r2SCAN+D4 calculations in VASP supplied the effective electron mass and effective hole mass of the 12 crystals that contain sulfur in the following table. The crystal structures had been relaxed beforehand with PBE+D3(BJ). The mean atomic mass is fixed by the composition and is not an outcome of the calculations.

\begin{tabular}{lrrr}
\hline
crystal & mean atomic mass (u) & electron mass (mₑ) & hole mass (mₑ) \\
\hline
Bi2Sb6Te6SeS5 (Pm) & 107.67 & 0.18 & 0.291 \\
AlGa3In4Se4S4 (Pm) & 71.22 & 0.18 & 0.338 \\
Bi2Sb2Se5S (Pm) & 108.84 & 0.19 & 0.195 \\
In2SeS (P-6m2) & 85.17 & 0.14 & 0.259 \\
Bi4Se5S (C2/m) & 126.28 & 0.14 & 0.149 \\
AlGaIn2Se2S2 (Pm) & 68.55 & 0.19 & 0.363 \\
Al4TeSe2S (R3m) & 53.19 & 0.42 & 0.318 \\
Ga4TeSe2S (R3m) & 74.56 & 0.15 & 0.311 \\
Ga8Te3Se3S2 (P3m1) & 77.60 & 0.16 & 0.288 \\
Ga4TeSeS2 (P3m1) & 68.70 & 0.17 & 0.267 \\
AlInS3 (Cm) & 47.60 & 0.40 & 0.780 \\
Bi2Sb6Te6Se5S (Pm) & 117.05 & 0.15 & 0.170 \\
\hline
\end{tabular}

Dividing the table by whether the crystals contain aluminium gives a mean effective electron mass of 0.30 mₑ for the 4 that do and 0.16 mₑ for those that do not. The effective electron mass and the effective hole mass broadly go together: crystals whose effective electron mass is larger mostly have a larger effective hole mass. A departure from this is found for Bi2Sb2Se5S and Ga4TeSe2S. Although the effective electron mass of Bi2Sb2Se5S is larger (0.19 mₑ versus 0.15 mₑ), its effective hole mass is smaller (0.195 mₑ versus 0.311 mₑ).